Calculated with r2SCAN in the unnamed code: bulk modulus, basal-plane product of resistivity and mean free path and c-axis Drude plasma energy of 7 crystals that contain hafnium.

| crystal | bulk modulus (GPa) | basal-plane product of resistivity and mean free path (×10⁻¹⁶ Ω m²) | c-axis Drude plasma energy (eV) |
|---|---|---|---|
| HfTiGe2 (P4/mmm) | 117.4 | 35.0 | 2.64 |
| HfNiRuSi2 (I-4m2) | 202.8 | 16.2 | 5.83 |
| HfPtRuSi2 (I-4m2) | 213.8 | 16.8 | 6.11 |
| ZrHfCN (P3m1) | 244.7 | 22.6 | 5.66 |
| HfWN (P3m1) | 262.0 | 13.3 | 5.54 |
| ZrHfN2 (P4/mmm) | 272.9 | 6.6 | 9.11 |
| HfTaC2 (P4/mmm) | 292.1 | 10.2 | 7.04 |

HfTaC2 has the highest bulk modulus in the table, 292.1 GPa. HfTiGe2 has the lowest, 117.4 GPa. Basal-plane product of resistivity and mean free path and bulk modulus tend to move in opposite directions. A larger basal-plane product of resistivity and mean free path usually comes with a lower bulk modulus. Against the trend, ZrHfCN has a larger basal-plane product of resistivity and mean free path than HfNiRuSi2, 22.6 ×10⁻¹⁶ Ω m² against 16.2 ×10⁻¹⁶ Ω m², and a bulk modulus that is higher, 244.7 GPa against 202.8 GPa. Split the table into the 3 crystals that contain nitrogen and the rest. The mean bulk modulus is 259.9 GPa in the first group and 206.5 GPa in the second.